**Point defects in crystals that contain lithium, with calculated maximum atomic spin moment, maximum shift of a host atom, maximum gap near the Fermi level and defect formation energy**

Listed below are 8 point defects in crystals that contain lithium. For each, the maximum atomic spin moment, maximum shift of a host atom, maximum gap near the Fermi level and defect formation energy were calculated with PBE, using VASP.

```json
[
  {"crystal": "LiBiF6", "crystal structure": "R-3", "defect": "Li vacancy, cell of 31 atoms", "max. spin moment of an atom (μB)": 0.1, "max. shift of a host atom (Å)": 0.09, "max. gap near the Fermi level (eV)": 2.638, "defect formation energy (eV)": 7.657},
  {"crystal": "LiMgH3", "crystal structure": "R3c", "defect": "Li-on-Mg antisite, cell of 70 atoms", "max. spin moment of an atom (μB)": 0.0, "max. shift of a host atom (Å)": 0.12, "max. gap near the Fermi level (eV)": 3.912, "defect formation energy (eV)": 2.259},
  {"crystal": "Li6ZnO4", "crystal structure": "P4_2/nmc", "defect": "H interstitial, cell of 45 atoms", "max. spin moment of an atom (μB)": 0.1, "max. shift of a host atom (Å)": 0.36, "max. gap near the Fermi level (eV)": 2.812, "defect formation energy (eV)": 2.311},
  {"crystal": "Li2BiAsO6", "crystal structure": "R3", "defect": "Li-on-As antisite, cell of 40 atoms", "max. spin moment of an atom (μB)": 0.5, "max. shift of a host atom (Å)": 0.37, "max. gap near the Fermi level (eV)": 0.727, "defect formation energy (eV)": 6.510},
  {"crystal": "Li2HfWO6", "crystal structure": "R3", "defect": "Hf vacancy, cell of 39 atoms", "max. spin moment of an atom (μB)": 0.7, "max. shift of a host atom (Å)": 0.72, "max. gap near the Fermi level (eV)": 1.900, "defect formation energy (eV)": 15.800},
  {"crystal": "Li4VSbO6", "crystal structure": "C2", "defect": "O interstitial, cell of 37 atoms", "max. spin moment of an atom (μB)": 1.8, "max. shift of a host atom (Å)": 0.93, "max. gap near the Fermi level (eV)": 2.155, "defect formation energy (eV)": 1.745},
  {"crystal": "LiAlW2O8", "crystal structure": "P2", "defect": "Al interstitial, cell of 25 atoms", "max. spin moment of an atom (μB)": 0.2, "max. shift of a host atom (Å)": 2.22, "max. gap near the Fermi level (eV)": 1.747, "defect formation energy (eV)": -0.901},
  {"crystal": "Li2NbBiO6", "crystal structure": "R3", "defect": "Bi interstitial, cell of 41 atoms", "max. spin moment of an atom (μB)": 0.2, "max. shift of a host atom (Å)": 3.32, "max. gap near the Fermi level (eV)": 1.644, "defect formation energy (eV)": -2.775}
]
```

Crystals with a larger maximum shift of a host atom mostly have a smaller maximum gap near the Fermi level. This is a tendency, and exceptions occur. The O interstitial in Li4VSbO6 and the Li-on-As antisite in Li2BiAsO6 go against this tendency. The O interstitial in Li4VSbO6 has the larger maximum shift of a host atom of the two (0.93 Å against 0.37 Å). Yet its maximum gap near the Fermi level is larger (2.155 eV against 0.727 eV). A mean maximum gap near the Fermi level of 1.670 eV holds for the 3 crystals that contain bismuth. The remaining crystals give a mean of 2.505 eV. Among these crystals, the maximum gap near the Fermi level is largest for the Li-on-Mg antisite in LiMgH3 (3.912 eV). It is smallest for the Li-on-As antisite in Li2BiAsO6 (0.727 eV).

Each defect is neutral. Its energy is computed for atoms exchanged with the pure elements.